### Calculated maximum atomic spin moment and maximum gap near the Fermi level of point defects in crystals that contain silicon

Below are 12 point defects in crystals that contain silicon with their maximum atomic spin moment and maximum gap near the Fermi level. All values were calculated with r2SCAN+rVV10 in VASP 6.6.1. The structures had already been relaxed with PBE before any of these calculations.

| crystal | crystal structure | defect | max. spin moment of an atom (μB) | max. gap near the Fermi level (eV) |
|---|---|---|---|---|
| Y2SiGeO7 | Cm | N-doped, cell of 33 atoms | 0.6 | 2.57 |
| SiGeO4 | Pnc2 | Ga-doped, cell of 24 atoms | 0.1 | 3.59 |
| Si3N4 | P31c | Ga-doped, cell of 28 atoms | 0.2 | 4.70 |
| TiSiO4 | Cmmm | Nb-doped, cell of 24 atoms | 0.3 | 1.11 |
| NbSi2BiO8 | I-4m2 | V-doped, cell of 36 atoms | 0.4 | 0.61 |
| MgSiN2 | Pna2_1 | N vacancy (site 1 of 2), cell of 31 atoms | 0.2 | 1.70 |
| Si3GeO8 | P2/m | 6.25% N | 0.6 | 2.06 |
| Si3GeC4 | P-43m | Li-doped, cell of 32 atoms | 0.3 | 0.95 |
| Si2GeN4 | Cc | Bi-doped, cell of 28 atoms | 0.2 | 1.49 |
| HfSiGe2O8 | P2 | Ge vacancy (site 1 of 2), cell of 23 atoms | 0.6 | 3.31 |
| SiGe5N8 | I-4 | 20% Ga | 0.1 | 2.06 |
| Si5GeN8 | Pm | Bi-doped, cell of 42 atoms | 0.2 | 1.78 |

Ga-doped Si3N4 has the largest maximum gap near the Fermi level in the table, at 4.70 eV, and V-doped NbSi2BiO8 the smallest, at 0.61 eV. I can't see any clear relation between maximum gap near the Fermi level and maximum atomic spin moment in this table.